Listed below are 10 crystals that contain gallium. For each, the transverse speed of sound, Poisson's ratio, estimated Vickers hardness and mean nearest-neighbour distance were calculated with PET-OMAD-S, using UPET.

| crystal | structure | transverse speed of sound (km/s) | Poisson's ratio | estimated Vickers hardness (GPa) | mean nearest-neighbour distance (Å) |
|---|---|---|---|---|---|
| GaP | R-3m | 3.199 | 0.26 | 6 | 2.29 |
| Ga2In2SbP3 | Cmm2 | 2.488 | 0.29 | 5 | 2.46 |
| Ga6Sb5As | Cm | 2.240 | 0.27 | 4 | 2.58 |
| Al2GaPN2 | P3m1 | 4.168 | 0.29 | 10 | 1.99 |
| GaAlP2 | P-4m2 | 3.671 | 0.27 | 7 | 2.36 |
| AlGaSbAs | Pc | 2.563 | 0.26 | 5 | 2.50 |
| GaInAsP | P-4m2 | 2.548 | 0.28 | 5 | 2.47 |
| Ga2In3Sb4As | R3m | 1.990 | 0.29 | 3 | 2.66 |
| AlGa3In2N6 | P3m1 | 3.555 | 0.29 | 12 | 1.96 |
| AlGaInP3 | P3m1 | 3.083 | 0.29 | 6 | 2.39 |

The mean nearest-neighbour distance and the estimated Vickers hardness tend to move in opposite directions. Where the mean nearest-neighbour distance is larger, the estimated Vickers hardness is mostly lower. GaAlP2 and GaP go against this tendency. GaAlP2 has the larger mean nearest-neighbour distance of the two (2.36 Å against 2.29 Å). Yet its estimated Vickers hardness is higher (7 GPa against 6 GPa). The mean nearest-neighbour distance ranges from 1.96 Å for AlGa3In2N6 to 2.66 Å for Ga2In3Sb4As.